### On the mean nearest-neighbour distances of crystals of space group Cm

For 16 crystals of space group Cm, the mean nearest-neighbour distances were calculated with PET-OMAD-S using UPET, and the results are gathered in the following table. The column of mean atomic masses stands apart from the rest, as these values follow from the formula rather than from the calculations.

```
crystal       mean nearest-neighbour distance (Å)  mean atomic mass (u)
KPH2SeO3                                     1.54                  24.9
ScAlN2                                       1.94                  25.0
AlGa6InN8                                    1.94                  42.0
Mg4TeSe2S                                    2.54                  51.9
CuAgGeS3                                     2.27                  56.7
Ge3C                                         2.12                  57.5
Al3In2Sb2P3                                  2.47                  64.7
GaIn3P4                                      2.45                  67.3
Al4Ga2Sb3As3                                 2.51                  69.8
Si3Ge5SnPb                                   2.45                  77.3
Al2InSb2As                                   2.57                  81.2
ZnCd4Se4S                                    2.52                  86.3
GaIn3As4                                     2.55                  89.2
Cd5Te3Se2                                    2.69                 110.3
Ta5VN3                                       2.09                 110.9
In3Ag3Te5Se                                  2.86                 115.4
```

Of all the crystals listed, In3Ag3Te5Se shows the largest mean nearest-neighbour distance (2.86 Å), while the smallest mean nearest-neighbour distance belongs to KPH2SeO3 (1.54 Å). As a rough tendency, rather than a strict rule, the mean atomic mass is higher for those crystals whose mean nearest-neighbour distance is larger. The comparison between Mg4TeSe2S and Ta5VN3 does not fit this picture. The mean nearest-neighbour distance of Mg4TeSe2S is 2.54 Å, larger than the 2.09 Å of Ta5VN3, but the mean atomic mass of Mg4TeSe2S is lower, at 51.9 u compared with 110.9 u. Ge3C and Ta5VN3 share almost the same mean nearest-neighbour distance (2.12 Å as against 2.09 Å), and yet the mean atomic mass of Ge3C, 57.5 u, stands clearly apart from the 110.9 u of Ta5VN3.